Listed below are the band gap and maximum atomic spin moment of 11 crystals of space group F-43m that contain sulfur, as obtained from calculations at the PBE level with CP2K. It should be added that the mean atomic mass follows from the formula alone and is not an outcome of the calculations.

| crystal | band gap (eV) | mean atomic mass (u) | max. spin moment of an atom (μB) |
|---|---|---|---|
| V4GeS8 | 0.000 | 40.99 | 1.209 |
| V4GaS8 | 0.000 | 40.77 | 1.466 |
| GaFe4S8 | 0.000 | 42.28 | 1.747 |
| Cr4GaS8 | 0.000 | 41.09 | 3.119 |
| Cr4GaCuS8 | 0.000 | 42.70 | 3.256 |
| Cr4AlCuS8 | 0.264 | 39.64 | 3.274 |
| Cr4InCuS8 | 0.000 | 45.92 | 3.283 |
| LiCr4AlS8 | 0.785 | 35.60 | 3.301 |
| Cr4AlAuS8 | 0.246 | 49.17 | 3.307 |
| Cr4AlAgS8 | 0.563 | 42.81 | 3.315 |
| CaZnCr4S8 | 1.129 | 40.71 | 3.327 |

A positive relation between maximum atomic spin moment and band gap is apparent. Crystals whose maximum atomic spin moment is larger generally have a larger band gap, though not in every case. Cr4InCuS8 and Cr4AlCuS8 go against this tendency. Cr4InCuS8 has the larger maximum atomic spin moment of the two (3.283 μB against 3.274 μB). Yet its band gap is smaller: 0.000 eV against 0.264 eV.

Averaged over the 8 crystals that contain chromium, the maximum atomic spin moment is 3.273 μB. The remaining crystals average 1.474 μB. Along the series Cr4AlCuS8 3.274 μB, Cr4AlAgS8 3.315 μB, Cr4AlAuS8 3.307 μB, in which one element moves down a group of the periodic table, the maximum atomic spin moment does not change in one direction throughout. Among the crystals in the table, CaZnCr4S8 has the largest maximum atomic spin moment, at 3.327 μB, and V4GeS8 has the smallest maximum atomic spin moment, at 1.209 μB.